# Longitudinal speed of sound, volume per atom, transverse speed of sound and density across crystals that contain oxygen, computed values

For 13 crystals that contain oxygen we computed the longitudinal speed of sound, volume per atom, transverse speed of sound and density with MACE-MPA-0 in MACE, and the results are collected in the table.

| crystal | structure | longitudinal speed of sound (km/s) | volume per atom (Å³) | transverse speed of sound (km/s) | density (g/cm³) |
|---|---|---|---|---|---|
| Mg2TiGeO6 | R3 | 7.9 | 10.4 | 4.401 | 4.25 |
| Rb2KAuO | P4/mmm | 2.6 | 32.6 | 1.519 | 4.31 |
| Na8TiSn3O12 | C2 | 5.9 | 12.3 | 3.456 | 4.37 |
| Ca2SnO4 | Pbam | 6.6 | 13.5 | 3.628 | 4.62 |
| Sc2Al3In3O12 | R3 | 7.3 | 11.0 | 3.932 | 5.32 |
| CrCoO3 | R32 | 7.0 | 9.7 | 3.916 | 5.43 |
| SrCuO2 | P4/mmm | 5.9 | 13.6 | 3.341 | 5.60 |
| Sr2NbRuO6 | C2/m | 6.0 | 13.1 | 2.811 | 5.91 |
| HfSi2SnO8 | Pm | 7.7 | 10.2 | 4.330 | 6.52 |
| ScTaO4 | I4_1md | 6.8 | 12.2 | 3.643 | 6.57 |
| Hf2TiSnO8 | P2 | 5.8 | 13.6 | 2.651 | 6.64 |
| AlIn2RuO6 | R-3 | 5.9 | 11.2 | 3.006 | 6.74 |
| Sr2HfPbO6 | P4/m | 5.6 | 14.6 | 3.179 | 7.47 |

In the transverse speed of sound column the two ends are Mg2TiGeO6 and Rb2KAuO: Mg2TiGeO6 has the highest transverse speed of sound with 4.401 km/s, and Rb2KAuO the lowest transverse speed of sound with 1.519 km/s. Most crystals with a higher longitudinal speed of sound also show a higher transverse speed of sound, but this holds as a tendency rather than a rule. The tendency does not hold for Sr2NbRuO6 and Na8TiSn3O12. The longitudinal speed of sound of Sr2NbRuO6 is higher, 6.0 km/s compared with 5.9 km/s, but its transverse speed of sound, 2.811 km/s, is lower than that of Na8TiSn3O12, 3.456 km/s.